**Computed outward shift of the neighbours and maximum shift of a host atom for point defects in crystals that contain phosphorus**

The table lists the outward shift of the neighbours and maximum shift of a host atom of 17 point defects in crystals that contain phosphorus. All values were calculated with MACE-MPA-0+D3(BJ) in MACE.

```
crystal     crystal structure                                                                     defect  mean outward shift of neighbours (Å)  max. shift of a host atom (Å)
In6SbAsP4                C222                  In vacancy (next to 1 As, 2 P and 1 Sb), cell of 23 atoms                                 −0.62                           2.21
In2SbP                  P-4m2                                                P vacancy, cell of 31 atoms                                 −0.49                           0.55
Ga3As2P                  P3m1                                 As vacancy (site 1 of 2), cell of 23 atoms                                 −0.43                           0.61
Al5AsP4                   I-4                                               As vacancy, cell of 39 atoms                                 −0.40                           0.40
In5Sb2P3                   Cm                                 In vacancy (site 4 of 5), cell of 29 atoms                                 −0.33                           0.64
Al2AsP                  P-4m2                                                P vacancy, cell of 63 atoms                                 −0.32                           0.33
Al5As4P                   R3m                                 Al vacancy (site 5 of 5), cell of 29 atoms                                 −0.30                           0.33
AlInSbP                   R3m                                               In vacancy, cell of 27 atoms                                 −0.22                           0.49
BP                          –                                         B vacancy, sheet, cell of 31 atoms                                 −0.10                           0.10
Ga2AsP                  P-4m2  P-on-Ga antisite, +1% biaxial strain in the (001) plane, cell of 32 atoms                                 −0.07                           0.08
BPO4                      I-4                                                P vacancy, cell of 47 atoms                                 −0.05                           0.20
LiZnP            half-Heusler                                        Li-on-Zn antisite, cell of 24 atoms                                  0.00                           0.05
ZnPS3                    C2/m                                          S-on-P antisite, cell of 30 atoms                                  0.00                           0.07
NaPF6                     R-3                                                P vacancy, cell of 31 atoms                                  0.05                           0.58
Ga5Sb2As2P                R3m                          As-on-Ga antisite (site 3 of 5), cell of 30 atoms                                  0.07                           0.10
GaIn3P4                    Cm                                        In-on-Ga antisite, cell of 32 atoms                                  0.14                           0.14
GaIn3As2P2               Pmm2                 In-on-P antisite (next to 2 Ga and 2 In), cell of 32 atoms                                  0.17                           0.24
```

Of all entries, the In vacancy in In6SbAsP4 has the largest maximum shift of a host atom (2.21 Å) and the Li-on-Zn antisite in LiZnP the smallest maximum shift of a host atom (0.05 Å). As a rule, a larger outward shift of the neighbours comes with a smaller maximum shift of a host atom here, with some exceptions. The P vacancy in NaPF6 and the B vacancy in BP are an exception. The P vacancy in NaPF6 has a larger outward shift of the neighbours than the B vacancy in BP (0.05 Å and −0.10 Å), but a larger maximum shift of a host atom (0.58 Å and 0.10 Å). In the table, 5 crystals contain antimony. Their mean maximum shift of a host atom is 0.80 Å, compared with 0.26 Å for the rest.